Table entries give the maximum atomic spin moments for 9 crystals that contain tellurium. These values come from LDA calculations carried out in SIESTA. Each crystal structure had first been relaxed using PBEsol. The mean atomic mass is determined by the formula and does not depend on the calculations.

| crystal | mean atomic mass (u) | max. spin moment of an atom (μB) |
|---|---|---|
| TlFeNiTe2 (I-4m2) | 114.82 | 2.236 |
| VCr2Te4 (C2/m) | 95.05 | 2.907 |
| In2Co3Te2 (R-3m) | 94.52 | 0.428 |
| FeRh2Te4 (P-1) | 110.29 | 1.565 |
| CrFeTe2 (P-3m1) | 90.76 | 3.135 |
| Tl2NiSnTe4 (I-42m) | 137.07 | 0.073 |
| Tl2Fe2Ni2TeS3 (C2) | 86.16 | 1.644 |
| Mn2TeSe (R-3m) | 79.11 | 4.141 |
| ZrTl2NiTe4 (I-42m) | 133.63 | 0.234 |

The maximum atomic spin moment ranges from 0.073 μB for Tl2NiSnTe4 to 4.141 μB for Mn2TeSe. Crystals with a higher mean atomic mass tend to have a smaller maximum atomic spin moment. TlFeNiTe2 and In2Co3Te2 run against this tendency. TlFeNiTe2 has the higher mean atomic mass (114.82 u against 94.52 u), yet its maximum atomic spin moment is larger (2.236 μB against 0.428 μB). A mean maximum atomic spin moment of 1.047 μB is found for the 4 crystals that contain nickel. The rest of the table gives a mean of 2.435 μB. With mean atomic masses of 95.05 u and 94.52 u, VCr2Te4 and In2Co3Te2 are close in mean atomic mass. In maximum atomic spin moment they are far apart, at 2.907 μB and 0.428 μB.